Here you find 11 point defects in crystals that contain oxygen, each with its distance to the site's neighbours and change in volume per atom. These numbers come from MACE-MPA-0 calculations run in MACE.

```
crystal     crystal structure                      defect  mean distance to neighbours (Å)  change in volume (%)
SiO2                 P4_12_12                     6.25% C                           1.7941                  2.37
K3Ta3B2O12              P-62m  Ni-doped, cell of 40 atoms                           1.8234                  2.94
HfIrRu2O8                P2/m                     6.25% N                           1.9496                 -0.14
MgNi4O8                  R-3m  Co-doped, cell of 26 atoms                           2.0096                  0.24
MgAl2O4                spinel  Zn-doped, cell of 56 atoms                           2.1025                  1.54
LaTaSi2O8               I-4m2  In-doped, cell of 36 atoms                           2.1170                  7.12
NaRhO2                   R-3m                    14.3% Ni                           2.1207                 -1.00
MgZnAl4O8               F-43m  Pb-doped, cell of 28 atoms                           2.2324                  6.09
Sr2MgSO6                Fm-3m  Ag-doped, cell of 40 atoms                           2.2451                  3.43
LaMg2TaO6                 R-3  Sr-doped, cell of 40 atoms                           2.4829                  0.23
Na6MgO4                P6_3mc  Cl-doped, cell of 44 atoms                           2.5851                  4.84
```

Looking at the change in volume per atom column, the values range from -1.00 % for NaRhO2 with 14.3% Ni up to 7.12 % for In-doped LaTaSi2O8. For these crystals, the change in volume per atom and the distance to the site's neighbours appear to be unrelated.